We calculated the band gap, density of states near the Fermi level, mean nearest-neighbour distance and surface energy of 8 films with (11-20) faces with PBE in VASP, and the table collects the results.

```
crystal	crystal structure	film	band gap (eV)	DOS within 0.2 eV of the Fermi level (states/eV per atom)	mean nearest-neighbour distance (Å)	surface energy (J/m²)
AgAu(11-20)	WC type	4.4 Å	0.0	0.28	2.85	0.864
NiPt(11-20)	WC type	5.4 Å	0.0	1.76	2.49	1.896
Pd2Ir2SiGe(11-20)	P3m1	6.2 Å	0.0	0.52	2.43	1.464
Ni2PtSi6(11-20)	P-3m1	5.9 Å	0.0	0.52	2.34	1.140
In2CO(11-20)	P3m1	5.6 Å	0.0	0.35	2.16	0.942
MoC(11-20)	WC type	7.3 Å	0.0	0.47	2.12	3.309
TaNbCN(11-20)	P3m1	4.5 Å	0.0	0.71	2.11	2.768
TiMoC(11-20)	P3m1	6.0 Å	0.0	0.90	2.05	3.001
```

The mean nearest-neighbour distance and the surface energy tend to move in opposite directions: a larger mean nearest-neighbour distance usually means a lower surface energy. The tendency does not hold for NiPt(11-20) and In2CO(11-20). Although NiPt(11-20) has the larger mean nearest-neighbour distance, 2.49 Å compared with 2.16 Å, its surface energy of 1.896 J/m² is higher than the 0.942 J/m² of In2CO(11-20). A mean surface energy of 2.505 J/m² holds for the 4 crystals that contain carbon, against 1.341 J/m² for the rest.